For 12 crystals of space group P3m1, the table gives the minimum direct gaps. These are calculated values, obtained with GLLB-SC in GPAW. We did not relax the structures with the same method: that step had already been done with PBE. The mean atomic mass is fixed by the composition, so it is given here without any calculation. Some of these crystals exist only on paper, and calculations like these do not show which of them can be made.

<table>
<tr><th>crystal</th><th>mean atomic mass (u)</th><th>minimum direct gap (eV)</th></tr>
<tr><td>Be2Cd2HgSe5</td><td>84</td><td>0.650</td></tr>
<tr><td>InAlSb2</td><td>96</td><td>0.768</td></tr>
<tr><td>Al6SbAs5</td><td>55</td><td>1.510</td></tr>
<tr><td>MgCd2TeSe2</td><td>89</td><td>1.567</td></tr>
<tr><td>ZnCd2PbSe4</td><td>102</td><td>2.004</td></tr>
<tr><td>Zn5CdSe3S3</td><td>64</td><td>2.138</td></tr>
<tr><td>Zn3Se2S</td><td>64</td><td>2.280</td></tr>
<tr><td>MgZnSeS</td><td>50</td><td>3.028</td></tr>
<tr><td>MgZn2O3</td><td>34</td><td>3.066</td></tr>
<tr><td>ZnBeCdS3</td><td>47</td><td>3.155</td></tr>
<tr><td>Al2Ga3BN6</td><td>30</td><td>4.189</td></tr>
<tr><td>Mg3ZnO4</td><td>25</td><td>4.491</td></tr>
</table>

In most of the table, the minimum direct gap falls as the mean atomic mass rises, so that a higher mean atomic mass tends to come with a smaller minimum direct gap. ZnCd2PbSe4 and Be2Cd2HgSe5 go against this. Although ZnCd2PbSe4 has the higher mean atomic mass of the two (102 u and 84 u), its minimum direct gap of 2.004 eV is larger than the 0.650 eV of Be2Cd2HgSe5. The 7 crystals that contain zinc have a mean minimum direct gap of 2.880 eV, the others one of 1.737 eV. The minimum direct gap ranges from 0.650 eV for Be2Cd2HgSe5 up to 4.491 eV for Mg3ZnO4.